I ran 16 crystals of space group Cm through GPAW 26.7.0 at the PBE level. The table gives their effective electron mass, effective hole mass and minimum direct gap.

```
crystal       electron mass (mₑ)  hole mass (mₑ)  minimum direct gap (eV)
Al2In3As4P                 0.041           0.097                      0.5
Zn2CdHgTe4                 0.039           0.120                      0.4
ZnCdHg2S4                  0.055           0.143                      0.4
Zn2Cd4Te3Se3               0.060           0.157                      0.5
Al5GaInAs7                 0.077           0.184                      1.1
Al3SbAs2                   0.096           0.208                      0.6
AlGa3P4                    0.188           0.283                      1.5
Al4As3F3                   0.194           0.303                      1.9
Zn6TeS5                    0.149           0.319                      0.8
ScInSe3                    0.160           0.443                      0.6
CaSiGe2S5                  1.482           0.453                      1.2
Al2In3BN6                  0.182           0.455                      1.0
Si3Pb2C5                   0.321           0.550                      1.1
Y2ScInN4                   0.384           0.564                      1.4
RbKAu6S4                   0.371           1.472                      1.4
Cs2Na2Sb2O5                0.896           2.652                      2.9
```

The largest effective electron mass in the table belongs to CaSiGe2S5 (1.482 mₑ). The smallest belongs to Zn2CdHgTe4 (0.039 mₑ). Effective hole mass and effective electron mass tend to go together. Where the effective hole mass is larger, the effective electron mass is usually larger too. The trend breaks for RbKAu6S4 and CaSiGe2S5. Their effective hole masses are 1.472 mₑ and 0.453 mₑ, their effective electron masses 0.371 mₑ and 1.482 mₑ. So RbKAu6S4 has the larger effective hole mass but a smaller effective electron mass.